## Table of mean nearest-neighbour distance, degree of spin polarisation near the Fermi level and maximum atomic spin moment for crystals that contain iron

The table lists 11 crystals that contain iron with their mean nearest-neighbour distance, degree of spin polarisation near the Fermi level and maximum atomic spin moment. Every value comes from my optB88-vdW calculations in SIESTA 5.4.2.

```
crystal      structure  mean nearest-neighbour distance (Å)  degree of spin polarisation (%)  max. spin moment of an atom (μB)
YFe2ReSi2         Cmmm                                2.504                             28.2                               1.5
MnFe3             Cmmm                                2.437                             42.8                               2.3
FePt3       Cu3Au type                                2.773                             44.0                               3.2
FePt            P4/mmm                                2.699                             44.1                               2.9
FeCoNiPt          Pmmm                                2.582                             49.8                               2.9
Fe3Co3Ni2         Pmmm                                2.474                             57.3                               2.6
Fe3Co3Pt2         Pmmm                                2.580                             59.8                               2.8
FeCo2Ni         P4/mmm                                2.490                             61.2                               2.7
FeO           P4_2/mmc                                1.915                             68.2                               2.1
FeCoO4            P2/m                                1.880                             71.1                               2.0
FeCu3Se2S2        Cmm2                                2.309                             93.6                               2.8
```

As far as I can see, mean nearest-neighbour distance and maximum atomic spin moment tend to rise together here. One case that goes against this is YFe2ReSi2 and FeCu3Se2S2: YFe2ReSi2 has the larger mean nearest-neighbour distance of the two (2.504 Å against 2.309 Å), yet its maximum atomic spin moment of 1.5 μB is smaller than the 2.8 μB of FeCu3Se2S2. I get the largest maximum atomic spin moment for FePt3 (3.2 μB) and the smallest maximum atomic spin moment for YFe2ReSi2 (1.5 μB).